For 12 crystals that contain barium, maximum instantaneous d-shell moment and maximum lasting d-shell moment were calculated with w2dynamics 1.1.5 on the bands of Quantum ESPRESSO 7.5 at the PBEsol+DMFT level, and the results are collected below. Before these calculations, all structures were relaxed with PBEsol. DMFT describes the paramagnet at 600 K.

```
crystal               structure  max. instantaneous moment of a d shell (μB)  max. lasting moment of a d shell (μB)
BaMn2In2                 I4/mmm                                         3.84                                   3.74
Ba2NiPtS6                  P3m1                                         1.09                                   0.00
Ba2MnCu2Se2O2            I4/mmm                                         4.69                                   4.66
Ba2CoAg2Se2O2            I4/mmm                                         2.74                                   2.68
Ba2LaRuO6                   R-3                                         2.71                                   2.40
BaNbO3         cubic perovskite                                         1.49                                   0.18
Ba2SrRuS6                   R-3                                         1.99                                   1.36
BaCo2Ge2                 I4/mmm                                         1.40                                   0.12
BaMn2Sn2                 I4/mmm                                         3.69                                   3.56
BaNiSe3                P6_3/mmc                                         0.98                                   0.14
BaRuO3         cubic perovskite                                         1.75                                   0.98
BaNiS3                 P6_3/mmc                                         1.03                                   0.05
```

Ranked by maximum lasting d-shell moment, Ba2MnCu2Se2O2 stands at the top with 4.66 μB and Ba2NiPtS6 at the bottom with 0.00 μB. With some exceptions, the crystals whose maximum lasting d-shell moment is larger also show a larger maximum instantaneous d-shell moment.

Against this trend, BaNiSe3 has a larger maximum lasting d-shell moment than Ba2NiPtS6 (0.14 μB and 0.00 μB), but its maximum instantaneous d-shell moment of 0.98 μB is smaller than the 1.09 μB of Ba2NiPtS6. The 3 crystals that contain manganese have a mean maximum lasting d-shell moment of 3.99 μB, and the others one of 0.88 μB.